Crystals of the CdI2 type: volume per atom, density of states at the Fermi level and lattice parameter c

All values in the table were calculated with LDA using VASP. They cover the volume per atom, density of states at the Fermi level and lattice parameter c of 6 crystals of the CdI2 type.

```
crystal  volume per atom (Å³)  DOS at the Fermi level (states/eV per atom)  c (Å)
Ag2Au                  16.236                                         0.26  6.930
PtSe2                  19.334                                         0.27  4.764
NbTe2                  24.785                                         0.64  6.560
PtTe2                  23.836                                         0.44  5.083
SiTe2                  26.188                                         0.50  6.526
In2Au                  21.852                                         0.34  6.276
```

Across the table, density of states at the Fermi level and volume per atom largely rise together. NbTe2 has a higher density of states at the Fermi level than SiTe2, 0.64 states/eV per atom against 0.50 states/eV per atom, but a smaller volume per atom, 24.785 Å³ against 26.188 Å³. This runs against the trend. The volume per atom ranges from 16.236 Å³ for Ag2Au to 26.188 Å³ for SiTe2.

Volumes from LDA tend to be slightly too small, which makes densities slightly too high.